### Crystals that contain aluminium: Debye temperature, bulk modulus and minimum optical phonon frequency

We calculated Debye temperature, bulk modulus and minimum optical phonon frequency for 13 crystals that contain aluminium. All values come from PET-OMat-S calculations carried out in UPET 0.3.1.

| crystal | elastic Debye temperature (K) | bulk modulus (GPa) | min. optical phonon at Γ (cm⁻¹) |
|---|---|---|---|
| MgAl4CoO8 (F-43m) | 768.6 | 183.44 | 209.8 |
| AlCu2W (P4/mmm) | 392.9 | 171.96 | 132.7 |
| Al3Co4Si (R3) | 542.0 | 171.68 | 156.2 |
| Al8Co3Ni4Rh (P4/mmm) | 486.1 | 165.25 | 60.2 |
| Al2CoCu (Heusler) | 463.6 | 144.97 | 151.2 |
| Ti3Al2Mo (P-3m1) | 417.9 | 133.08 | 112.7 |
| Al2NiCu4Ag (R3m) | 293.1 | 132.85 | 67.7 |
| Hf2AlCu (P4/mmm) | 265.4 | 115.59 | 85.4 |
| AlCo5Ag6 (P3m1) | 267.7 | 115.39 | 19.7 |
| Al2GaSbAs2 (P3m1) | 311.3 | 55.63 | 48.5 |
| Al2In5Sb2P5 (R3m) | 275.4 | 54.10 | 25.7 |
| La2AlSi (Amm2) | 277.6 | 52.07 | 77.1 |
| AlInBiAs (Pmm2) | 202.2 | 43.31 | 46.5 |

Crystals with a higher bulk modulus tend to have a higher minimum optical phonon frequency as well, though not in every case. A departure from this pattern is seen for Al8Co3Ni4Rh and Hf2AlCu. Their bulk moduli are 165.25 GPa and 115.59 GPa, so Al8Co3Ni4Rh has the higher bulk modulus, but the minimum optical phonon frequencies are 60.2 cm⁻¹ and 85.4 cm⁻¹, so the minimum optical phonon frequency of Al8Co3Ni4Rh is lower. The minimum optical phonon frequency ranges from 19.7 cm⁻¹ for AlCo5Ag6 to 209.8 cm⁻¹ for MgAl4CoO8.